## Mean nearest-neighbour distance, formation energy and density for crystals of space group Pmm2 that contain phosphorus

For 8 crystals of space group Pmm2 that contain phosphorus, the mean nearest-neighbour distance, formation energy and density were calculated in GPAW with PBE. The results are tabulated here. Unlike the other columns, the mean atomic mass follows directly from the formula.

```
crystal     mean nearest-neighbour distance (Å)  formation energy (eV/atom)  mean atomic mass (u)  density (g/cm³)
GaAlP2                                     2.39                     −0.5226                  39.7            3.118
Al4As3P                                    2.44                     −0.5175                  45.5            3.298
AlIn3P4                                    2.48                     −0.3444                  61.9            4.148
Al6Sb3As2P                                 2.52                     −0.3178                  59.0            3.749
ZnSnAsP                                    2.47                     −0.1935                  72.5            4.887
Al2In2Sb3P                                 2.60                     −0.1875                  85.0            4.671
AlTlAsP                                    2.49                     −0.1772                  84.3            5.450
BP2N                                       1.84                      0.3496                  21.7            3.357
```

In most cases, the mean atomic mass is higher where the mean nearest-neighbour distance is larger. Al6Sb3As2P has a larger mean nearest-neighbour distance than ZnSnAsP (2.52 Å against 2.47 Å). Its mean atomic mass is nevertheless lower: 59.0 u against 72.5 u.

These calculations do not show whether all of these crystals can be made. Some exist only on paper.